## Data set on crystals of space group R-3m, with maximum atomic spin moment, formation energy and band gap on the k-point mesh

Listed are 10 crystals of space group R-3m with their maximum atomic spin moment, formation energy and band gap on the k-point mesh, as calculated in VASP 6.6.1 with PBE+U. A gap below 0.1 eV counts as zero. Mean atomic masses were taken from the formulas and were not a result of the calculations.

```
crystal      max. spin moment of an atom (μB)  formation energy (eV/atom)  mean atomic mass (u)  gap on the k-point mesh (eV)
Zn3FeNi3O8                                3.9                      -1.402                  37.1                          0.00
Li4ZnCr3O8                                2.8                      -2.230                  23.6                          0.00
Ni5CuO8                                   2.0                      -0.982                  34.6                          0.00
Gd5Al9Ga6                                 6.9                      -0.452                  72.4                          0.00
Co3Cu3WO8                                 2.7                      -1.170                  45.3                          0.00
CsMn2O3                                   4.6                      -1.793                  48.5                          0.17
Ba2VTeO6                                  2.6                      -2.475                  54.9                          0.85
SrV3CoO8                                  2.7                      -2.424                  32.9                          1.43
Rb2Cr3TlF12                               2.9                      -2.983                  42.2                          2.38
Rb4CaFe3F12                               3.8                      -3.015                  38.9                          3.45
```

Where the formation energy was higher, the band gap on the k-point mesh was mostly smaller. CsMn2O3 and Li4ZnCr3O8 did not fit the tendency. CsMn2O3 had the higher formation energy, -1.793 eV/atom against -2.230 eV/atom, and still the larger band gap on the k-point mesh, 0.17 eV against 0.00 eV. At the top of the range in formation energy stood Gd5Al9Ga6 with -0.452 eV/atom, and at the bottom Rb4CaFe3F12 with -3.015 eV/atom.